Consider the 13 crystals that contain tin in the table below, whose band gaps have been obtained from HSE06 calculations run in VASP 6.6.1. We start from structures that had already been relaxed with r2SCAN. The mean atomic mass is simply obtained from the formula of each crystal, not from the calculations.

| crystal | structure | mean atomic mass (u) | band gap (eV) |
|---|---|---|---|
| Sr2HfSnO6 | Fm-3m | 57 | 5.75 |
| Si2GeSnO8 | Immm | 31 | 4.53 |
| Hf3SnO8 | Cmmm | 65 | 3.72 |
| SrSnO3 | cubic perovskite | 51 | 3.02 |
| ZnSnN2 | Pna2_1 | 53 | 1.36 |
| SiSn | Pnnm | 73 | 0.72 |
| GeSn | P2_1 | 96 | 0.46 |
| Sn4PbTe4Se | I4/mmm | 127 | 0.15 |
| GeSn | wurtzite | 96 | 0.00 |
| SnTe | CsCl type | 123 | 0.00 |
| Ba4TiSn3S12 | I4mm | 67 | 0.00 |
| MnAu2Sn | Heusler | 142 | 0.00 |
| SnTe2 | Pa-3 | 125 | 0.00 |

The band gap and the mean atomic mass tend to move in opposite directions: where the band gap is larger, the mean atomic mass is usually lower. Sn4PbTe4Se and GeSn (wurtzite) go against this tendency. Sn4PbTe4Se has the larger band gap (0.15 eV against 0.00 eV), yet its mean atomic mass is higher: 127 u against 96 u. For the 4 crystals that contain oxygen, the band gap averages 4.25 eV, whereas the remaining crystals have a mean of 0.30 eV.